### Elemental crystals: elastic constant C11, volume per atom and Poisson's ratio

Calculated values of elastic constant C11, volume per atom and Poisson's ratio are tabulated for 11 elemental crystals. The method is r2SCAN and the program GPAW.

| crystal | structure | C11 (GPa) | volume per atom (Å³) | Poisson's ratio |
|---|---|---|---|---|
| Cu | hcp | 237.25 | 11.591 | 0.350 |
| Sn | Pm-3m | 125.33 | 28.440 | 0.357 |
| Tl | bcc | 36.83 | 29.721 | 0.422 |
| Zr | fcc | 111.86 | 23.269 | 0.334 |
| Zr | P6/mmm | 171.08 | 23.071 | 0.279 |
| W | bcc | 543.08 | 15.972 | 0.282 |
| Ir | fcc | 619.13 | 14.230 | 0.235 |
| Ti | fcc | 137.64 | 17.328 | 0.343 |
| Sn | diamond | 67.67 | 35.171 | 0.255 |
| C | P6_3/mmc | 1232.61 | 5.656 | 0.066 |
| Hf | fcc | 139.82 | 22.577 | 0.298 |

There is a general tendency for the volume per atom to decrease as the elastic constant C11 increases. Compare Zr (P6/mmm) with Ti: the elastic constant C11 is 171.08 GPa and 137.64 GPa respectively, so Zr (P6/mmm) has the higher elastic constant C11, yet its volume per atom is larger (23.071 Å³ against 17.328 Å³).